Mean nearest-neighbour distance and layer spacing calculated for sheets that contain tellurium

We calculated the mean nearest-neighbour distance and layer spacing of 13 sheets that contain tellurium with PET-OMat-S+D3(BJ), using UPET, and collect the results in the table below.

```
crystal                              form  mean nearest-neighbour distance (Å)  layer spacing (Å)
BiSbTe2Se                        3 layers                                3.011               9.89
MnBi2Te4    parallel, Te over a deeper Te                                2.976              13.45
BiSbTe2S                         2 layers                                2.960               9.78
BiSbTeSe2                        3 layers                                2.905               9.64
Sb4Te3Se2S                       2 layers                                2.880               9.73
BiSb3Te3S3                       2 layers                                2.851               9.68
InSbTeSe2         turned 180°, Te over Se                                2.844              10.36
InTe              turned 180°, Te over In                                2.823               8.74
Sb4Te3S3                         3 layers                                2.796               9.68
SbAsTeSe2                        3 layers                                2.781               9.36
ZnSnTe2        parallel, Te over a hollow                                2.711               8.17
In4Te2SeS                        2 layers                                2.671               8.51
GaTe                             4 layers                                2.565               8.20
```

Of all entries, the layer spacing is largest for MnBi2Te4, at 13.45 Å, and smallest for ZnSnTe2, at 8.17 Å. For the majority of entries, a crystal whose mean nearest-neighbour distance is larger than that of another also has a larger layer spacing. Comparing BiSbTeSe2 and InSbTeSe2 shows a deviation from this behaviour, since BiSbTeSe2 combines a larger mean nearest-neighbour distance (2.905 Å against 2.844 Å) with a layer spacing that is smaller (9.64 Å against 10.36 Å). The mean nearest-neighbour distance of MnBi2Te4 (2.976 Å) is close to that of BiSbTe2S (2.960 Å), while the layer spacing of MnBi2Te4 (13.45 Å) departs clearly from that of BiSbTe2S (9.78 Å).